## Calculated mean nearest-neighbour distance, energy above the bulk and layer spacing of sheets that contain titanium

The mean nearest-neighbour distance, energy above the bulk and layer spacing of 13 sheets that contain titanium are shown below. They were computed with MACE at the MACE-MPA-0+D3(BJ) level.

```
crystal	form	mean nearest-neighbour distance (Å)	energy above the bulk (J/m²)	layer spacing (Å)
HfTiN2Cl2	2 layers	2.1823	0.30	8.06
ZrTiN2Cl2	2 layers	2.2140	0.30	8.08
TiRhCl6	2 layers	2.3732	0.31	5.99
Ti2BrN2Cl	3 layers	2.1751	0.33	8.08
TiZnAs2S8	2 layers	2.2173	0.35	5.95
Zr2HfTiS8	2 layers	2.4385	0.36	7.48
Hf2TiS6	2 layers	2.4744	0.40	5.67
HfTiS4	2 layers	2.4545	0.42	5.69
TiSn2Se2S4	2 layers	2.5290	0.45	5.58
TiSn2S6	2 layers	2.5002	0.46	5.47
Hf3TiSe7S	2 layers	2.5660	0.51	5.95
HfTiAs2Br2	2 layers	2.6081	0.52	6.27
Ti2CO2	2 layers	1.9040	1.01	5.37
```

Most crystals with a higher energy above the bulk show a smaller layer spacing. The tendency does not hold for HfTiAs2Br2 and Hf2TiS6. The energy above the bulk of HfTiAs2Br2 is higher: 0.52 J/m² against 0.40 J/m². But its layer spacing is larger: 6.27 Å against 5.67 Å. The 3 crystals that contain nitrogen have a mean layer spacing of 8.07 Å. The others have a mean of 5.94 Å.